For 13 crystals that contain sulfur, the transverse speed of sound and shear modulus were calculated with PET-MAD-S 1.6 using UPET 0.3.1, and the results are collected in the following table.

| crystal | transverse speed of sound (km/s) | shear modulus (GPa) |
|---|---|---|
| ZnHgSeS (R3m) | 1.776 | 20 |
| TiTaS2 (Imm2) | 3.344 | 90 |
| TlCuSeS (P-4) | 1.773 | 21 |
| CdHgSeS (P222) | 1.473 | 14 |
| SrZr2PbS6 (Pmm2) | 2.101 | 19 |
| VGaSb4S10 (Cm) | 1.881 | 14 |
| Mg3Se2S (P-3m1) | 3.599 | 48 |
| CuS (zinc blende) | 2.233 | 23 |
| Ga2TeS2 (I4_1md) | 2.314 | 23 |
| Ti7NbS8 (P-6m2) | 4.128 | 81 |
| Be3CdSeS3 (Amm2) | 3.117 | 36 |
| Zn6Be4Te6SeS3 (Pm) | 2.459 | 30 |
| PdMoS4 (Imma) | 2.065 | 20 |

A tendency can be seen for the shear modulus to be higher in crystals whose transverse speed of sound is higher. For SrZr2PbS6 and TlCuSeS the tendency does not hold. With 2.101 km/s, the transverse speed of sound of SrZr2PbS6 is higher than the 1.773 km/s of TlCuSeS, yet its shear modulus, 19 GPa, is lower than 21 GPa. These calculations leave open whether each crystal can be made. Several may exist only on paper.